Listed below are the ionisation energy, electron affinity and mean nearest-neighbour distance of 9 single layers that contain selenium. All values were calculated at the r2SCAN+D3(BJ)-ATM level, with the unnamed code used throughout.

| crystal | ionisation energy (eV) | electron affinity (eV) | mean nearest-neighbour distance (Å) |
|---|---|---|---|
| SnSe2 | 6.33 | 5.2 | 2.71 |
| InSe | 6.23 | 4.2 | 2.64 |
| Y2Te2Se | 6.16 | 4.8 | 2.98 |
| ZrHf2Se6 | 5.93 | 5.0 | 2.67 |
| MoSeS | 5.81 | 4.1 | 2.44 |
| WSeS | 5.57 | 3.7 | 2.45 |
| WMoSe4 | 5.43 | 3.8 | 2.53 |
| ZrTeSe | 5.04 | 4.9 | 2.76 |
| HfTeSe | 4.97 | 4.7 | 2.74 |

Among the crystals listed, the electron affinity is largest for SnSe2, at 5.2 eV, and smallest for WSeS, at 3.7 eV. The mean nearest-neighbour distance and the electron affinity are found to rise together in most cases.

Not every pair fits. For Y2Te2Se the mean nearest-neighbour distance is 2.98 Å and the electron affinity is 4.8 eV. For SnSe2 they are 2.71 Å and 5.2 eV. The electron affinity of Y2Te2Se is smaller, although its mean nearest-neighbour distance is larger. A further exception is observed for HfTeSe and ZrHf2Se6: the mean nearest-neighbour distance of HfTeSe is larger (2.74 Å against 2.67 Å), but its electron affinity is smaller than that of ZrHf2Se6 (4.7 eV against 5.0 eV).